**Calculated electron affinity, minimum direct gap and ionisation energy of sheets that contain nitrogen**

This entry gives the calculated electron affinity, minimum direct gap and ionisation energy for 8 sheets that contain nitrogen, obtained with HSE06@PBE in GPAW 26.7.0. The geometries rest on a prior relaxation with rev-vdW-DF2, a different method from the one used for the values.

| crystal | form | electron affinity (eV) | minimum direct gap (eV) | ionisation energy (eV) |
|---|---|---|---|---|
| Ge2NCl | 2 layers | 4.376 | 1.62 | 5.72 |
| Ge2BrN | 2 layers | 4.131 | 1.62 | 5.48 |
| Ge2IN | 2 layers | 4.070 | 1.45 | 5.38 |
| MoSiH4N2 | single layer | 3.936 | 3.24 | 7.00 |
| LiH2NO3 | single layer | 3.034 | 4.52 | 7.49 |
| InB2N3 | 3 layers | 3.003 | 3.22 | 6.23 |
| AsN | single layer | 2.876 | 2.79 | 5.67 |
| BN | turned 180°, B over B | 1.195 | 5.46 | 6.65 |

A larger minimum direct gap generally goes along with a smaller electron affinity in this table, although the trend is not strict. MoSiH4N2 runs against this trend. Its minimum direct gap is larger than that of AsN (3.24 eV against 2.79 eV), yet its electron affinity is larger (3.936 eV against 2.876 eV). A mean electron affinity of 4.192 eV holds for the 3 crystals that contain germanium, against 2.809 eV for the rest.